# Table of shear modulus, mean nearest-neighbour distance and bulk modulus for crystals of three elements

The following table covers 9 crystals of three elements. The shear modulus, mean nearest-neighbour distance and bulk modulus given there were calculated in MACE 0.3.16 with MACE-MPA-0.

| crystal | shear modulus (GPa) | mean nearest-neighbour distance (Å) | bulk modulus (GPa) |
|---|---|---|---|
| Mg2ZnPt3 (R-3m) | 49 | 2.66 | 126 |
| Nb6AlIn (Pm-3) | 64 | 2.63 | 122 |
| ZrWSi4 (F222) | 107 | 2.59 | 175 |
| VW3Si8 (Cmmm) | 174 | 2.58 | 271 |
| Pt6Si3Ge (C2/m) | 59 | 2.50 | 195 |
| VMoSi4 (F222) | 158 | 2.50 | 217 |
| Zr4HfN5 (I4/m) | 128 | 2.27 | 256 |
| Ta2NbN3 (Imm2) | 103 | 2.06 | 350 |
| VFeB8 (P2/m) | 222 | 1.80 | 286 |

Of the crystals in the table, Mg2ZnPt3 has the largest mean nearest-neighbour distance, at 2.66 Å, and VFeB8 has the smallest mean nearest-neighbour distance, at 1.80 Å. There is a general tendency for the bulk modulus to be lower where the mean nearest-neighbour distance is larger. This does not hold for VW3Si8 and Pt6Si3Ge. The mean nearest-neighbour distance of VW3Si8 is larger, at 2.58 Å against 2.50 Å, but its bulk modulus is higher, at 271 GPa against 195 GPa. The mean nearest-neighbour distance is 2.59 Å for ZrWSi4 and 2.58 Å for VW3Si8, practically the same. The bulk modulus, by contrast, is 175 GPa and 271 GPa respectively.